## Calculated density, minimum optical phonon frequency and formation energy of crystals that contain indium

We calculated the density, minimum optical phonon frequency and formation energy of 9 crystals that contain indium with PBE+D3(BJ), using CP2K 2026.2, and collected the results in the table below.

| crystal | structure | density (g/cm³) | min. optical phonon at Γ (cm⁻¹) | formation energy (eV/atom) |
|---|---|---|---|---|
| KInSn2O6 | P4/mmm | 6.0 | -170.4 | -1.2760 |
| In4SeS3 | Pm | 5.5 | 40.1 | -0.6132 |
| Al2InSbAs2 | Imm2 | 4.6 | 48.1 | -0.2155 |
| In2AsP | P-4m2 | 5.1 | 50.2 | -0.1989 |
| In2AsP | R3m | 5.1 | 42.9 | -0.1980 |
| In2TeS2 | I4/mmm | 5.9 | 46.0 | -0.1897 |
| InBi | P4/nmm | 9.0 | 51.4 | -0.0122 |
| In3Ag2 | P-3m1 | 8.1 | 50.0 | 0.0447 |
| Al3In | I4/mmm | 4.4 | 127.8 | 0.1686 |

The minimum optical phonon frequency is highest for Al3In (127.8 cm⁻¹) and lowest for KInSn2O6 (-170.4 cm⁻¹). As a rule of thumb for this table, the higher the minimum optical phonon frequency, the higher the formation energy, although the trend is not strict.

For Al2InSbAs2 against In2AsP (R3m) it works the other way: the higher minimum optical phonon frequency belongs to Al2InSbAs2 (48.1 cm⁻¹ against 42.9 cm⁻¹), but the formation energy of Al2InSbAs2 is lower (-0.2155 eV/atom against -0.1980 eV/atom). We see this again when comparing In2AsP (P-4m2) with In2TeS2. The minimum optical phonon frequency is 50.2 cm⁻¹ for In2AsP (P-4m2) and 46.0 cm⁻¹ for In2TeS2, and the formation energy is -0.1989 eV/atom and -0.1897 eV/atom respectively, so In2AsP (P-4m2) combines the higher minimum optical phonon frequency with the lower formation energy of the two.

Keep in mind when reading the phonon table that a negative frequency is really an imaginary one, and it signals that this form of the structure is not stable.